Computed volume per atom and density: crystals that contain arsenic

The volume per atom and density of 14 crystals that contain arsenic in this table come from SCAN+rVV10 calculations in VASP 6.6.1. The atomic mass column is taken from the chemical formula alone.

```
crystal	volume per atom (Å³)	density (g/cm³)	mean atomic mass (u)
In2BiAs (P-4m2)	32.524	6.55	128
CdPbAs2 (I-42d)	29.293	6.65	117
SrTaNiAs2 (I-4m2)	20.238	7.83	95
GaInSbAs (P3m1)	28.354	5.58	95
In4SbAs2P (P-42m)	28.838	5.48	95
AlGaIn4As6 (P3m1)	26.204	5.31	84
GaInAs2 (P-4m2)	25.253	5.50	84
GaAs (zinc blende)	22.495	5.34	72
Mo3AsP2 (P-62c)	14.758	7.96	71
SrTiNiAs2 (I-4m2)	19.908	5.74	69
Mg2GeSnAs4 (I-4)	25.926	4.32	67
Al3CuAs2Se2 (P-4m2)	21.998	4.27	57
AsS (NiAs type)	18.345	4.84	53
AsS (rock salt)	18.609	4.77	53
```

The volume per atom and the mean atomic mass tend to rise together: a larger volume per atom mostly comes with a higher mean atomic mass. An exception: Mg2GeSnAs4 has a larger volume per atom than SrTaNiAs2 (25.926 Å³ against 20.238 Å³), while its mean atomic mass is lower (67 u against 95 u). Of all crystals here, In2BiAs has the largest volume per atom and Mo3AsP2 the smallest.